This table holds mean nearest-neighbour distance, lattice parameter c and formation energy for 7 crystals of space group P4/mbm that contain boron. The values come from PET-MAD-S 1.6 calculations in UPET 0.3.1.

| crystal | mean nearest-neighbour distance (Å) | c (Å) | formation energy (eV/atom) |
|---|---|---|---|
| Mo3B2 | 2.1937 | 3.166 | -0.401 |
| LuB2C2 | 1.7338 | 3.460 | -0.539 |
| YB2C2 | 1.7563 | 3.645 | -0.591 |
| LuB4 | 1.8709 | 3.953 | -0.616 |
| LaB2C2 | 1.8028 | 4.004 | -0.569 |
| YB4 | 1.9068 | 4.014 | -0.680 |
| LaB4 | 1.9785 | 4.164 | -0.624 |

As a rule, a larger lattice parameter c goes with a lower formation energy in this table. One exception: LaB2C2 has a larger lattice parameter c than YB2C2 (4.004 Å against 3.645 Å), while its formation energy is higher (-0.569 eV/atom against -0.591 eV/atom). LaB4 has the largest lattice parameter c in the table (4.164 Å), and Mo3B2 has the smallest (3.166 Å).